## Formation energy, elastic constant C13 and elastic constant C44 for a set of crystals that contain selenium

The formation energy, elastic constant C13 and elastic constant C44 of 11 crystals that contain selenium are collected here. Each value is the result of a calculation with LDA in SIESTA.

| crystal | formation energy (eV/atom) | C13 (GPa) | C44 (GPa) |
|---|---|---|---|
| Bi2Se3 (R-3m) | -0.417 | 37.6 | 40 |
| MgPbTeSe (R3m) | -0.760 | 41.9 | 39 |
| ScInSe3 (P6_3/mmc) | -1.009 | 32.8 | 24 |
| Mg3Te2Se (P3m1) | -0.954 | 29.3 | 11 |
| Ge3SeS2 (P-3m1) | -0.377 | 50.8 | 78 |
| MgZnSe2 (P3m1) | -0.902 | 40.9 | 15 |
| AlGaSe3 (R32) | -0.677 | 47.0 | 28 |
| Ga3InSe4 (P3m1) | -0.536 | 18.1 | 15 |
| ScBiTeSe2 (R3m) | -0.902 | 27.3 | 27 |
| CdGeSe (P3m1) | -0.076 | 51.5 | 41 |
| Ni2TeSe (P4mm) | -0.100 | 41.4 | 34 |

The elastic constant C44 mostly follows the elastic constant C13. A higher elastic constant C13 usually comes with a higher elastic constant C44. Compare AlGaSe3 with Bi2Se3. With 47.0 GPa against 37.6 GPa, AlGaSe3 has the higher elastic constant C13. Its elastic constant C44, however, is lower, at 28 GPa against 40 GPa. The tendency also fails for MgZnSe2 and ScBiTeSe2. With 40.9 GPa against 27.3 GPa, MgZnSe2 has the higher elastic constant C13, but its elastic constant C44 is lower: 15 GPa compared with 27 GPa for ScBiTeSe2. The elastic constant C13 of Ge3SeS2 is 50.8 GPa, close to the 51.5 GPa of CdGeSe. The elastic constant C44, however, is 78 GPa for Ge3SeS2 and 41 GPa for CdGeSe.